Crystals of space group C222 that contain silicon: density, volume per atom, formation energy and lattice parameter b

The following table gives the density, volume per atom, formation energy and lattice parameter b for 11 crystals of space group C222 that contain silicon. Every entry is the result of an r2SCAN calculation performed with the unnamed code.

```
crystal     density (g/cm³)  volume per atom (Å³)  formation energy (eV/atom)  b (Å)
ZrSi4GeO12            2.754                  15.7                       -2.84   9.38
HfSi2O6               3.624                  16.8                       -3.15   9.83
TiTa3Si8              7.875                  14.3                       -0.46   8.63
TiVSi3Ge              5.177                  13.7                       -0.40   8.48
Si2CO6                2.635                  11.5                       -2.24   8.10
TaVSi4                7.046                  13.5                       -0.44   8.09
HfTa2Si6              8.795                  14.9                       -0.47   8.33
ZrSi2O6               2.636                  17.0                       -3.13   9.91
ZrTiSi3Ge             5.194                  15.8                       -0.47   8.82
Ti3TaSi8              5.405                  14.1                       -0.52   8.54
TiSi2O6               2.371                  15.6                       -3.06   9.41
```

The volume per atom ranges from 11.5 Å³ for Si2CO6 to 17.0 Å³ for ZrSi2O6. By and large, volume per atom and lattice parameter b move in the same direction in this table.

I note an exception in HfTa2Si6 and Ti3TaSi8. Although HfTa2Si6 has a larger volume per atom (14.9 Å³) than Ti3TaSi8 (14.1 Å³), its lattice parameter b of 8.33 Å is smaller than the 8.54 Å found for Ti3TaSi8. Stepping down the group in TiSi2O6 15.6 Å³, ZrSi2O6 17.0 Å³, HfSi2O6 16.8 Å³ does not change the volume per atom in a uniform direction. If I take only the 3 crystals that contain zirconium, the mean volume per atom comes to 16.2 Å³. The remaining crystals give a mean of 14.3 Å³.